### Calculated electron affinity, minimum direct gap and mean nearest-neighbour distance of films with (010) faces

The table below lists the electron affinity, minimum direct gap and mean nearest-neighbour distance of 9 films with (010) faces, as they were calculated with PBEsol in the unnamed plane-wave code.

```
crystal          crystal structure    film  electron affinity (eV)  minimum direct gap (eV)  mean nearest-neighbour distance (Å)
Si2N2O(010)                 Cmc2_1   8.3 Å                     3.6                    3.109                                1.648
CaAgSb(010)                   Pnma   6.8 Å                     3.8                    0.385                                2.891
GeSn4Te2S3(010)                R3m   8.3 Å                     3.8                    0.924                                2.669
Na2In3AgS6(010)               C2/m  11.3 Å                     3.5                    2.020                                2.524
AlGaIn3As5(010)                 Cm   4.2 Å                     3.6                    1.590                                2.466
TlAgSe(010)                   Pnma   4.6 Å                     3.4                    0.628                                2.680
Ba3MoO6(010)                  C2/m   6.0 Å                     1.7                    2.672                                2.101
Sr2ZnBiP(010)               P2_1/m   8.9 Å                     3.2                    0.801                                2.576
In5Sb2AsP2(010)                 Cm   8.7 Å                     3.9                    0.962                                2.597
```

Crystals with a larger mean nearest-neighbour distance tended to have a smaller minimum direct gap. One exception was GeSn4Te2S3(010): its mean nearest-neighbour distance was larger than that of Sr2ZnBiP(010) (2.669 Å against 2.576 Å), yet its minimum direct gap, 0.924 eV, was larger than the 0.801 eV of Sr2ZnBiP(010).